The table lists the effective hole mass and elastic constant C12 of 10 crystals that contain lead. All values were calculated with PBE in VASP.

```
crystal            structure  hole mass (mₑ)  C12 (GPa)
HfTiPb2O6             P4/mmm             0.5     119.71
TaPbAsO6                P312             0.6     118.12
Mg2PbO4               spinel             1.6     108.23
SiPbC2                P6_3mc             0.3      73.20
Pb3SeS2               I4/mmm             0.1      49.09
Pb5Te4S               I4/mmm             0.1      40.53
CdPb2Se3               P-3m1             0.4      39.44
Cs2SnPbCl6            P4/mmm             0.2       8.84
CsPbCl3     cubic perovskite             0.2       8.23
Cs2GePbI6             P4/mmm             0.1       5.91
```

The highest elastic constant C12 in the table is that of HfTiPb2O6. The lowest is that of Cs2GePbI6. A larger effective hole mass usually means a higher elastic constant C12 in this table. The link is a tendency, not an exact one. Cs2SnPbCl6 and Pb3SeS2 do not fit the tendency. Cs2SnPbCl6 has a larger effective hole mass (0.2 mₑ, against 0.1 mₑ for Pb3SeS2). Its elastic constant C12 is lower all the same (8.84 GPa, against 49.09 GPa). The 3 crystals that contain oxygen have a mean elastic constant C12 of 115.35 GPa. The others have a mean of 32.18 GPa.